**Elastic constant C13, net spin moment per atom and elastic constant C12 for a set of crystals that contain oxygen**

We calculated the elastic constant C13, net spin moment per atom and elastic constant C12 of 6 crystals that contain oxygen. The method was PBEsol, and the program was VASP.

```
crystal           C13 (GPa)  net moment per atom (μB)  C12 (GPa)
BaMoP2O8 (P-3m1)      40.72                      0.17      76.55
LiVO2 (P4/mmm)        82.15                      0.30     216.40
SrMnWO6 (P312)        66.49                      0.33     109.93
AlFeBi2O6 (R3)        59.03                      0.50     131.74
MgNi2O3 (P-3m1)      141.19                      0.67     133.47
LaEuO3 (P3m1)         88.75                      1.20     126.30
```

The elastic constant C13 is highest for MgNi2O3 (141.19 GPa) and lowest for BaMoP2O8 (40.72 GPa). As a rule, the elastic constant C13 is higher where the net spin moment per atom is larger. The rule does not always hold. Compare AlFeBi2O6 and LiVO2: net spin moment per atom 0.50 μB and 0.30 μB, elastic constant C13 59.03 GPa and 82.15 GPa. Here the crystal with the larger net spin moment per atom has the lower elastic constant C13, against the trend.